We calculate the Drude plasma energy, product of resistivity and mean free path and density of 7 crystals that contain lithium with PBE, using GPAW 26.7.0, and collect the results in the table below.

```
crystal	Drude plasma energy (eV)	resistivity × mean free path (×10⁻¹⁶ Ω m²)	density (g/cm³)
Li3In2 (R-3m)	5.34	17.086	4.352
NaLi2Pb (Heusler)	4.81	14.542	4.658
LiAg (CsCl type)	7.40	9.998	5.921
LiPt (WC type)	6.77	9.720	11.931
Li2GaAu (F-43m)	7.49	9.259	7.617
LiPd2Sb (Heusler)	6.50	9.208	8.764
LiPb (CsCl type)	9.07	8.572	7.868
```

The density is highest for LiPt, at 11.931 g/cm³, and lowest for Li3In2, at 4.352 g/cm³. Crystals with a higher density mostly have a smaller product of resistivity and mean free path. A comparison of LiPt and LiPb runs against this tendency. LiPt has the higher density of the two (11.931 g/cm³ against 7.868 g/cm³), while its product of resistivity and mean free path (9.720 ×10⁻¹⁶ Ω m²) is larger than that of LiPb (8.572 ×10⁻¹⁶ Ω m²).

Calculations with PBE usually give slightly larger volumes than measurements, and hence slightly lower densities.